Using VASP, the layer spacing, mean nearest-neighbour distance, work function and density of states near the Fermi level of 18 sheets that contain sulfur were calculated with r2SCAN+D3(BJ). The results are tabulated below.

| crystal | form | layer spacing (Å) | mean nearest-neighbour distance (Å) | work function (eV) | DOS within 0.2 eV of the Fermi level (states/eV per atom) |
|---|---|---|---|---|---|
| TaWMo2S8 | 2 layers | 6.0706 | 2.41 | 5.91 | 0.26 |
| ReWS4 | 2 layers | 6.1636 | 2.39 | 4.36 | 0.46 |
| ReWMo2S8 | 2 layers | 6.1259 | 2.39 | 4.20 | 0.36 |
| ReW2S6 | 2 layers | 6.1406 | 2.39 | 4.03 | 0.49 |
| TaWS4 | 2 layers | 6.0863 | 2.42 | 6.00 | 0.38 |
| NbMoS4 | 2 layers | 6.0193 | 2.42 | 6.21 | 0.46 |
| VS2 | 4 layers | 5.7901 | 2.34 | 5.61 | 0.73 |
| NbS2 | 5 layers | 6.0736 | 2.47 | 6.26 | 0.92 |
| NbWS4 | 2 layers | 6.1197 | 2.42 | 6.08 | 0.41 |
| VWS4 | 2 layers | 6.0043 | 2.36 | 6.01 | 0.44 |
| SnTeS | 4 layers | 6.1669 | 2.73 | 5.03 | 0.24 |
| ReWMoS6 | 2 layers | 6.1365 | 2.38 | 4.33 | 0.42 |
| TaMoSe2S2 | 2 layers | 6.1390 | 2.47 | 5.63 | 0.48 |
| HfTaTe2S2 | 2 layers | 6.5254 | 2.59 | 4.67 | 0.48 |
| TaMoS4 | 2 layers | 6.1046 | 2.42 | 6.12 | 0.40 |
| VMoS4 | 2 layers | 6.0225 | 2.35 | 6.13 | 0.47 |
| TaNbPdS6 | 2 layers | 5.8566 | 2.40 | 5.68 | 0.12 |
| NbW3Se4S4 | 2 layers | 6.3047 | 2.45 | 5.70 | 0.33 |

The highest density of states near the Fermi level in the table is found for NbS2 (0.92 states/eV per atom), the lowest for TaNbPdS6 (0.12 states/eV per atom). In these data, the density of states near the Fermi level gives no clear indication of the mean nearest-neighbour distance.